Progress table: density of states near the Fermi level and volume per atom of crystals that contain ruthenium

I have now computed density of states near the Fermi level and volume per atom for 14 crystals that contain ruthenium with r2SCAN, running the unnamed code, and the results are collected in the following table.

```json
[
  {"crystal": "IrRuO4", "structure": "Cmmm", "DOS within 0.2 eV of the Fermi level (states/eV per atom)": 0.4, "volume per atom (Å³)": 10.501},
  {"crystal": "Zr2RuN3", "structure": "P-3m1", "DOS within 0.2 eV of the Fermi level (states/eV per atom)": 0.4, "volume per atom (Å³)": 11.141},
  {"crystal": "Ga3RuC4", "structure": "Immm", "DOS within 0.2 eV of the Fermi level (states/eV per atom)": 0.2, "volume per atom (Å³)": 11.730},
  {"crystal": "Al3NiRu2", "structure": "Cmmm", "DOS within 0.2 eV of the Fermi level (states/eV per atom)": 0.2, "volume per atom (Å³)": 12.785},
  {"crystal": "Al5CoRu4", "structure": "P4/mmm", "DOS within 0.2 eV of the Fermi level (states/eV per atom)": 0.7, "volume per atom (Å³)": 12.917},
  {"crystal": "PtRu9", "structure": "P-6m2", "DOS within 0.2 eV of the Fermi level (states/eV per atom)": 0.8, "volume per atom (Å³)": 13.684},
  {"crystal": "NiRu2Si6", "structure": "Immm", "DOS within 0.2 eV of the Fermi level (states/eV per atom)": 0.3, "volume per atom (Å³)": 13.989},
  {"crystal": "Pt3Ru2", "structure": "R-3m", "DOS within 0.2 eV of the Fermi level (states/eV per atom)": 1.0, "volume per atom (Å³)": 14.601},
  {"crystal": "Al5RuW2", "structure": "P4/mmm", "DOS within 0.2 eV of the Fermi level (states/eV per atom)": 0.5, "volume per atom (Å³)": 14.778},
  {"crystal": "TiNb3Ru5W", "structure": "Pm", "DOS within 0.2 eV of the Fermi level (states/eV per atom)": 0.6, "volume per atom (Å³)": 15.342},
  {"crystal": "TiTaNb3Ru5", "structure": "Pm", "DOS within 0.2 eV of the Fermi level (states/eV per atom)": 0.4, "volume per atom (Å³)": 15.490},
  {"crystal": "HfRuSi", "structure": "P-62m", "DOS within 0.2 eV of the Fermi level (states/eV per atom)": 0.4, "volume per atom (Å³)": 15.502},
  {"crystal": "TaInRu2", "structure": "Heusler", "DOS within 0.2 eV of the Fermi level (states/eV per atom)": 0.1, "volume per atom (Å³)": 15.846},
  {"crystal": "Nb7Ru", "structure": "I4/mmm", "DOS within 0.2 eV of the Fermi level (states/eV per atom)": 0.8, "volume per atom (Å³)": 17.321}
]
```

I see no clear relation between volume per atom and density of states near the Fermi level in this table. Nb7Ru comes out with the largest volume per atom in the table, 17.321 Å³, while the smallest volume per atom, 10.501 Å³, belongs to IrRuO4. The mean volume per atom differs between the two groups, at 16.051 Å³ for the 3 crystals that contain niobium and 13.407 Å³ for all others.